Band gap and maximum atomic spin moment of crystals that contain fluorine

For 13 crystals that contain fluorine I calculated band gap and maximum atomic spin moment with PBE0. The runs were done in VASP, and the results are in the table. Geometries come from an earlier relaxation with PBEsol. Mean atomic mass is fixed by composition and is listed for reference, not as a result.

```json
[
  {"crystal": "Cs2MnF6", "structure": "Fm-3m", "band gap (eV)": 6.2, "mean atomic mass (u)": 48.3, "max. spin moment of an atom (μB)": 2.88},
  {"crystal": "Cs2NaCoF6", "structure": "R-3m", "band gap (eV)": 4.7, "mean atomic mass (u)": 46.2, "max. spin moment of an atom (μB)": 3.31},
  {"crystal": "Cs4NaLiCo2F12", "structure": "R3m", "band gap (eV)": 3.2, "mean atomic mass (u)": 45.4, "max. spin moment of an atom (μB)": 3.30},
  {"crystal": "CsRbMnF6", "structure": "F-43m", "band gap (eV)": 6.2, "mean atomic mass (u)": 43.0, "max. spin moment of an atom (μB)": 2.87},
  {"crystal": "CsKMnF6", "structure": "F-43m", "band gap (eV)": 6.2, "mean atomic mass (u)": 37.9, "max. spin moment of an atom (μB)": 2.88},
  {"crystal": "Rb2MnF6", "structure": "Fm-3m", "band gap (eV)": 6.4, "mean atomic mass (u)": 37.8, "max. spin moment of an atom (μB)": 2.88},
  {"crystal": "NiF2", "structure": "P4_2/mnm", "band gap (eV)": 6.8, "mean atomic mass (u)": 32.2, "max. spin moment of an atom (μB)": 1.78},
  {"crystal": "MnNiF4", "structure": "Cmmm", "band gap (eV)": 4.9, "mean atomic mass (u)": 31.6, "max. spin moment of an atom (μB)": 4.62},
  {"crystal": "FeF2", "structure": "P4_2/mnm", "band gap (eV)": 4.5, "mean atomic mass (u)": 31.3, "max. spin moment of an atom (μB)": 3.73},
  {"crystal": "MnF2", "structure": "P4_2/mnm", "band gap (eV)": 5.6, "mean atomic mass (u)": 31.0, "max. spin moment of an atom (μB)": 4.63},
  {"crystal": "K2MnF6", "structure": "Fm-3m", "band gap (eV)": 6.4, "mean atomic mass (u)": 27.5, "max. spin moment of an atom (μB)": 2.88},
  {"crystal": "NaMnF4", "structure": "Cmmm", "band gap (eV)": 3.8, "mean atomic mass (u)": 25.7, "max. spin moment of an atom (μB)": 3.75},
  {"crystal": "Na2MnF6", "structure": "Fm-3m", "band gap (eV)": 6.3, "mean atomic mass (u)": 23.9, "max. spin moment of an atom (μB)": 2.87}
]
```

The maximum atomic spin moment of MnF2 is the largest in the set (4.63 μB), and that of NiF2 is the smallest (1.78 μB). In most cases, the crystal with the larger maximum atomic spin moment has the smaller band gap. MnF2 and Cs4NaLiCo2F12 do not fit the tendency. The maximum atomic spin moment of MnF2 is larger (4.63 μB against 3.30 μB), while its band gap is larger (5.6 eV against 3.2 eV). Another case of this kind concerns Rb2MnF6 and CsRbMnF6. Of the two, Rb2MnF6 has the larger maximum atomic spin moment, 2.88 μB as opposed to 2.87 μB, whereas its band gap is larger: 6.4 eV against 6.2 eV for CsRbMnF6. With maximum atomic spin moment at 3.31 μB and 3.30 μB, Cs2NaCoF6 and Cs4NaLiCo2F12 are almost equal there, yet their band gap differs: 4.7 eV against 3.2 eV.